Here we collect the mean nearest-neighbour distance and minimum direct gap of 10 films that contain boron. Every value was calculated with PBE, using VASP.

| crystal | crystal structure | film | mean nearest-neighbour distance (Å) | minimum direct gap (eV) |
|---|---|---|---|---|
| AlB2SbP2(11-20) | P3m1 | 7.2 Å | 2.06 | 0.63 |
| GaBSb2(11-20) | R3m | 8.1 Å | 2.37 | 0.66 |
| B2AsN(010) | Cm | 5.6 Å | 1.61 | 1.26 |
| Ga3B2N5(110) | – | 8 Å, B at the surface | 1.72 | 1.38 |
| BAs(110) | zinc blende | 15.3 Å | 2.06 | 1.43 |
| BSb(110) | zinc blende | 3.7 Å | 2.20 | 1.65 |
| AlBN2(010) | Cm | 5.4 Å | 1.57 | 2.22 |
| AlB2N3(100) | Imm2 | 5.5 Å | 1.56 | 2.86 |
| B3AsN2(100) | Imm2 | 5.7 Å | 1.53 | 2.88 |
| LaBO3(010) | P2_1/m | 10.3 Å | 1.58 | 3.78 |

The minimum direct gap ranges from 0.63 eV for AlB2SbP2(11-20) up to 3.78 eV for LaBO3(010). On the whole, crystals with a larger minimum direct gap have a smaller mean nearest-neighbour distance, though not every pair follows this. Not all crystals follow this pattern. The minimum direct gap is larger for BSb(110) (1.65 eV) than for B2AsN(010) (1.26 eV), whereas the mean nearest-neighbour distance of BSb(110) (2.20 Å) is larger than that of B2AsN(010) (1.61 Å). The 3 crystals that contain antimony have a mean minimum direct gap of 0.98 eV. The others average 2.26 eV.